Maximum zone-centre phonon frequency without LO shift, static permittivity and lattice parameter a of 10 crystals of space group Pmm2, from PBEsol calculations in the unnamed plane-wave code.

| crystal | max. phonon at Γ, no LO shift (cm⁻¹) | static relative permittivity | a (Å) |
|---|---|---|---|
| MgCdSeS | 332 | 8.4 | 4.163 |
| MgZn5S6 | 371 | 8.6 | 3.817 |
| MgZn5Se6 | 301 | 9.8 | 4.013 |
| Al2GaInN4 | 702 | 10.1 | 3.215 |
| MgZn5Te6 | 268 | 10.9 | 4.325 |
| Al5GaAs6 | 378 | 12.1 | 4.015 |
| Al2Ga4AsP5 | 455 | 12.2 | 3.879 |
| MgTi2PbO6 | 771 | 23.4 | 3.747 |
| BaZr2PbO6 | 708 | 77.9 | 4.163 |
| ZrTi2Pb3O9 | 716 | 108.6 | 3.958 |

Static permittivity and maximum zone-centre phonon frequency without LO shift tend to rise together in this table. For MgZn5Te6 the static permittivity is higher than for MgZn5S6 (10.9, 8.6), but the maximum zone-centre phonon frequency without LO shift is lower (268 cm⁻¹, 371 cm⁻¹).

Al5GaAs6 and Al2GaInN4 are a further exception: Al5GaAs6 has the higher static permittivity (12.1 against 10.1), yet its maximum zone-centre phonon frequency without LO shift is lower (378 cm⁻¹ against 702 cm⁻¹). Of all entries, ZrTi2Pb3O9 has the highest static permittivity and MgCdSeS the lowest static permittivity, with 108.6 and 8.4. The 3 crystals that contain lead have a mean static permittivity of 70.0, the others 10.3. Some of these crystals exist only on paper, and calculations of this kind cannot tell whether they can be made.